### Calculated minimum direct gaps of crystals with the zinc-blende structure

Using VASP with G0W0@PBE, minimum direct gaps were computed for 10 crystals with the zinc-blende structure, and these values make up the table below. The crystal structures used here had previously been relaxed with PBEsol. Mean atomic masses need no calculation of this kind, since they follow from the formula.

| crystal | mean atomic mass (u) | minimum direct gap (eV) |
|---|---|---|
| PbSe | 143.1 | 1.6 |
| PbS | 119.6 | 1.8 |
| ScN | 29.5 | 3.4 |
| CaTe | 83.8 | 4.4 |
| BeTe | 68.3 | 4.6 |
| SiC | 20.0 | 5.6 |
| BeSe | 44.0 | 5.8 |
| BeS | 20.5 | 7.3 |
| BeO | 12.5 | 10.3 |
| BN | 12.4 | 11.1 |

As a rule, though not without exceptions, a higher mean atomic mass goes with a smaller minimum direct gap in this table. BeTe runs against this trend. Its mean atomic mass is higher than that of ScN (68.3 u against 29.5 u), yet its minimum direct gap is larger (4.6 eV against 3.4 eV). Going down a group for a single element gives the series BeO 10.3 eV, BeS 7.3 eV, BeSe 5.8 eV, BeTe 4.6 eV, along which the minimum direct gap decreases at every step.